Here we turn to 11 crystals of three elements. Their densities of states near the Fermi level, as calculated with optB88-vdW in VASP, are listed in the table that follows. The geometries entering these calculations come from a prior relaxation with rev-vdW-DF2. Only the mean atomic mass stands apart from the calculated values, because it is determined by the formula.

```
crystal	DOS within 0.2 eV of the Fermi level (states/eV per atom)	mean atomic mass (u)
WPBr (P-6m2)	0.904	98.24
WBiBr (P-6m2)	0.854	157.57
ReMoTe4 (P-6m2)	0.668	132.09
NbWTe4 (P-6m2)	0.573	131.19
TiSnTe4 (P-3m1)	0.536	112.83
TiMoTe4 (P-3m1)	0.507	109.04
ZrTiTe4 (P-3m1)	0.409	108.25
HfTiTe4 (P-3m1)	0.393	122.79
PdPtS4 (P2/m)	0.212	71.62
Ge2SeS3 (P3m1)	0.166	53.40
GaCCl (P-3m1)	0.121	39.06
```

In the table, WPBr has the highest density of states near the Fermi level and GaCCl the lowest, with values of 0.904 states/eV per atom and 0.121 states/eV per atom respectively. On the whole, crystals with a higher density of states near the Fermi level also tend to have a higher mean atomic mass, although the trend is not without exceptions.

Looking closely, WPBr and HfTiTe4 do not fit the pattern. The density of states near the Fermi level is 0.904 states/eV per atom for WPBr and 0.393 states/eV per atom for HfTiTe4, while the mean atomic mass is 98.24 u for WPBr and 122.79 u for HfTiTe4, so the mean atomic mass of WPBr is lower. Averaging over the 3 crystals that contain tungsten, we obtain a density of states near the Fermi level of 0.777 states/eV per atom, whereas the rest of the table gives 0.377 states/eV per atom.